### Change in volume per atom and distance to the site's neighbours for a set of gallium-doped crystals

The table below lists the change in volume per atom and distance to the site's neighbours of 16 gallium-doped crystals, calculated with MACE-MPA-0 in MACE.

```
crystal      crystal structure                                                             defect  change in volume (%)  mean distance to neighbours (Å)
Mg2Cd2Te3S                Pmm2                                         Ga-doped, cell of 32 atoms                −1.601                            2.721
La3Sn4                    Cmcm                                         Ga-doped, cell of 28 atoms                −0.907                            3.256
Si2GeSn                  P-4m2  Ga-doped, +2% biaxial strain in the (001) plane, cell of 32 atoms                −0.871                            2.451
Zn4BeTe4Se                 R3m                                         Ga-doped, cell of 30 atoms                −0.552                            2.671
Sc2Al                 P6_3/mmc                                         Ga-doped, cell of 36 atoms                −0.176                            3.079
AlCuRu            half-Heusler                                         Ga-doped, cell of 24 atoms                 0.081                            2.453
ZnCd3Te2S2                Cmm2                                         Ga-doped, cell of 32 atoms                 0.082                            2.541
AlMoB                     Cmcm                                         Ga-doped, cell of 30 atoms                 0.088                            2.408
Al3Pt2                   P-3m1                                         Ga-doped, cell of 30 atoms                 0.165                            2.827
Si2GeN4                     P1                                         Ga-doped, cell of 28 atoms                 0.250                            1.892
Ru4SiGe3                    R3                                         Ga-doped, cell of 32 atoms                 0.260                            2.533
ZnCuAgSnTe4                I-4                                         Ga-doped, cell of 40 atoms                 0.375                            2.706
LaNbSi2O8                I-4m2                                         Ga-doped, cell of 48 atoms                 1.110                            1.883
ZnCu2SiS4               Pmn2_1                                         Ga-doped, cell of 32 atoms                 1.134                            2.301
ZrSiC2                     R3m                                         Ga-doped, cell of 28 atoms                 1.317                            2.240
CaSiSnO5                  C2/c                                         Ga-doped, cell of 32 atoms                 2.089                            1.850
```

At the top of the distance to the site's neighbours range sits Ga-doped La3Sn4 with 3.256 Å. At the bottom is Ga-doped CaSiSnO5 with 1.850 Å. Where distance to the site's neighbours is larger, change in volume per atom is usually smaller. Against the tendency, Ga-doped Al3Pt2 shows a larger distance to the site's neighbours than Ga-doped Si2GeSn (2.827 Å vs. 2.451 Å), while its change in volume per atom is larger (0.165 % vs. −0.871 %). The same break in the pattern appears for Ga-doped ZnCuAgSnTe4 and Ga-doped AlCuRu. Ga-doped ZnCuAgSnTe4's distance to the site's neighbours is larger, at 2.706 Å against 2.453 Å, whereas Ga-doped ZnCuAgSnTe4's change in volume per atom is larger, at 0.375 % against 0.081 %. Similar distance to the site's neighbours does not guarantee similar change in volume per atom: Ga-doped Mg2Cd2Te3S (2.721 Å, −1.601 %) and Ga-doped ZnCuAgSnTe4 (2.706 Å, 0.375 %) are a case in point.